# Data for crystals of space group P-4m2 that contain phosphorus: calculated minimum optical phonon frequency, volume per atom and maximum zone-centre phonon frequency without LO shift

This table collects calculated minimum optical phonon frequency, volume per atom and maximum zone-centre phonon frequency without LO shift for 13 crystals of space group P-4m2 that contain phosphorus. The method throughout is PBEsol, and the program is SIESTA.

```
crystal     min. optical phonon at Γ (cm⁻¹)  volume per atom (Å³)  max. phonon at Γ, no LO shift (cm⁻¹)
B2PN                                  401.6                   8.7                                   920
AlBP2                                 182.0                  15.9                                   675
Al2AsP                                113.1                  22.0                                   420
Ga2AsP                                 87.2                  21.7                                   347
In2AsP                                 57.2                  27.2                                   302
Al3CuP2Se2                             55.2                  21.3                                   450
In2PN                                  80.3                  20.5                                   427
InBP2                                 117.8                  17.8                                   644
Li2MnCoP2                             232.6                  13.2                                   428
GaBP2                                 163.6                  15.7                                   683
Al2SbP                                 91.5                  24.9                                   389
Al2PN                                 203.9                  14.9                                   534
GaInP2                                 75.5                  23.1                                   337
```

Of the crystals listed, In2AsP has the largest volume per atom, at 27.2 Å³, and B2PN has the smallest volume per atom, at 8.7 Å³. Broadly, the volume per atom moves against the maximum zone-centre phonon frequency without LO shift: a higher maximum zone-centre phonon frequency without LO shift mostly goes with a smaller volume per atom. Compare AlBP2 with Li2MnCoP2: the maximum zone-centre phonon frequency without LO shift of AlBP2 is higher (675 cm⁻¹ against 428 cm⁻¹), while its volume per atom is larger (15.9 Å³ against 13.2 Å³). This runs against the tendency. The series AlBP2 15.9 Å³, GaBP2 15.7 Å³, InBP2 17.8 Å³ replaces one element by the next member of its group at each step. The volume per atom does not move the same way throughout.